# Calculated mean nearest-neighbour distance and density across crystals of space group P6_3/mmc that contain phosphorus

The values of mean nearest-neighbour distance and density in the table come from PET-OMat-S calculations in UPET on 9 crystals of space group P6_3/mmc that contain phosphorus. The formula alone fixes the mean atomic mass, so the calculations do not affect it.

```
crystal,mean nearest-neighbour distance (Å),mean atomic mass (u),density (g/cm³)
NiMoP2,2.3470,54,6.64
Ni3Mo2P,2.4311,66,9.19
NbP,2.4600,62,5.24
TiP,2.4648,39,4.23
Li3P,2.4762,13,1.47
Ti2SnP,2.5396,61,5.62
CaCuP,2.5692,45,4.03
Na3P,2.8896,25,1.76
K3P,3.3247,37,1.70
```

- At 3.3247 Å, the mean nearest-neighbour distance of K3P exceeds that of every other crystal here, and at 2.3470 Å, the mean nearest-neighbour distance of NiMoP2 falls below all the rest.
- Crystals with a larger mean nearest-neighbour distance mostly have a lower density.
- Ti2SnP and TiP run against this tendency: Ti2SnP has the larger mean nearest-neighbour distance of the two (2.5396 Å against 2.4648 Å), yet its density, 5.62 g/cm³, is higher than that of TiP, 4.23 g/cm³.
- The tendency also fails for CaCuP and Li3P. Here CaCuP reaches 2.5692 Å in mean nearest-neighbour distance against 2.4762 Å for Li3P, so its mean nearest-neighbour distance is larger, yet its density is higher, with 4.03 g/cm³ against 1.47 g/cm³.
- The mean nearest-neighbour distance barely separates NbP (2.4600 Å) from Li3P (2.4762 Å), yet their density differs clearly, at 5.24 g/cm³ and 1.47 g/cm³.